The work function and density of states near the Fermi level of some films with (010) faces

The table gives calculated values for 8 films with (010) faces. It shows the work function and density of states near the Fermi level. We used vdW-DF-C09 in SIESTA for all of them. The crystal structures were relaxed with PBE before these calculations.

| crystal | crystal structure | film | work function (eV) | DOS within 0.2 eV of the Fermi level (states/eV per atom) |
|---|---|---|---|---|
| Zr2HfTiN2(010) | Amm2 | 11.5 Å | 2.754 | 0.80 |
| ZrGa2(010) | Cmmm | 13.0 Å | 3.742 | 0.35 |
| TiSiGe(010) | Imm2 | 7.0 Å | 4.179 | 0.58 |
| TiTaO4(010) | Cmmm | 10.2 Å | 4.319 | 0.44 |
| Al2CoCu(010) | Pmc2_1 | 15.3 Å | 4.351 | 0.49 |
| HgPd2Pt(010) | C2/m | 4.4 Å | 4.564 | 1.33 |
| CoReP(010) | Pnma | 7.6 Å | 5.056 | 0.94 |
| CuAsS(010) | Pnma | 7.7 Å | 5.174 | 0.32 |

In this table, the density of states near the Fermi level and the work function do not seem to be related.